# The density of states near the Fermi level and mean nearest-neighbour distance of films with (100) faces

With r2SCAN in the unnamed code, the density of states near the Fermi level and mean nearest-neighbour distance were calculated for 11 films with (100) faces, and the table collects the results.

```
crystal          crystal structure                    film  DOS within 0.2 eV of the Fermi level (states/eV per atom)  mean nearest-neighbour distance (Å)
YNi2B2C(100)                I4/mmm                   7.0 Å                                                        0.5                                 1.83
Sc3RuC4(100)                  Immm                   6.6 Å                                                        0.6                                 1.84
Zr2N(100)                   rutile                   5.4 Å                                                        1.1                                 2.20
NiSi2(100)                  I4/mcm                  11.0 Å                                                        0.3                                 2.33
AlCu(100)                     C2/m                  18.9 Å                                                        0.2                                 2.45
La2Co2SiSn(100)                  –  8 Å, Sn at the surface                                                        0.5                                 2.49
Al3Ru4Mo(100)               I4/mmm                   4.2 Å                                                        1.1                                 2.51
SrRu2As2(100)               I4/mmm                   6.2 Å                                                        0.6                                 2.57
ZrSi(100)                     Pnma                  10.4 Å                                                        0.5                                 2.57
ThNi(100)                     Pnma                  13.9 Å                                                        0.9                                 2.74
SrZnAu5(100)                 I-4m2                   3.6 Å                                                        0.3                                 2.79
```

No evident pattern links the mean nearest-neighbour distance to the density of states near the Fermi level among these crystals. Although the mean nearest-neighbour distance of La2Co2SiSn(100) (2.49 Å) is close to that of Al3Ru4Mo(100) (2.51 Å), their density of states near the Fermi level differs clearly: 0.5 states/eV per atom against 1.1 states/eV per atom. The mean nearest-neighbour distance ranges from 1.83 Å for YNi2B2C(100) to 2.79 Å for SrZnAu5(100).